### Bulk modulus and minimum optical phonon frequency for a set of crystals that contain niobium

For 13 crystals that contain niobium, bulk modulus and minimum optical phonon frequency were computed at the PET-MAD-S 1.6+D3(BJ) level using UPET 0.3.1 and are summarized in the table. The mean atomic masses listed are formula-based values, not calculation results.

| crystal | bulk modulus (GPa) | min. optical phonon at Γ (cm⁻¹) | mean atomic mass (u) |
|---|---|---|---|
| Nb4As3P (C2) | 165 | 125 | 78 |
| Ta2Nb4AsP5 (Imm2) | 170 | 55 | 80 |
| NbReMoS6 (Cm) | 52 | 109 | 63 |
| NbReMo2S8 (Pm) | 54 | 86 | 61 |
| ScNbF8 (Amm2) | 44 | 79 | 29 |
| NbGaF8 (Cmmm) | 41 | 44 | 31 |
| TaNbN2 (Imm2) | 299 | 190 | 75 |
| NbIr2BiS8 (Pmn2_1) | 38 | 20 | 79 |
| TaNbSb2 (Imm2) | 123 | 104 | 129 |
| NbAlAs2Br2 (Pm) | 27 | 68 | 72 |
| NbInF8 (Amm2) | 46 | 51 | 36 |
| TaNbP2 (Imm2) | 173 | 152 | 84 |
| NbReMo2S8 (Imm2) | 58 | 33 | 61 |

- The highest minimum optical phonon frequency is found for TaNbN2, the lowest minimum optical phonon frequency for NbIr2BiS8.
- The data show a general trend of bulk modulus rising with minimum optical phonon frequency.
- For NbReMoS6 and Ta2Nb4AsP5 the trend does not hold: NbReMoS6 has the higher minimum optical phonon frequency (109 cm⁻¹, 55 cm⁻¹ for Ta2Nb4AsP5), and its bulk modulus of 52 GPa is lower than the 170 GPa of Ta2Nb4AsP5.
- A further deviation occurs for ScNbF8 and NbReMo2S8 (Imm2). With minimum optical phonon frequency values of 79 cm⁻¹ and 33 cm⁻¹, ScNbF8 has the higher minimum optical phonon frequency, yet its bulk modulus (44 GPa) is lower than that of NbReMo2S8 (Imm2) (58 GPa).
- The minimum optical phonon frequency averages 125 cm⁻¹ over the 4 entries that contain tantalum and 68 cm⁻¹ over all other entries.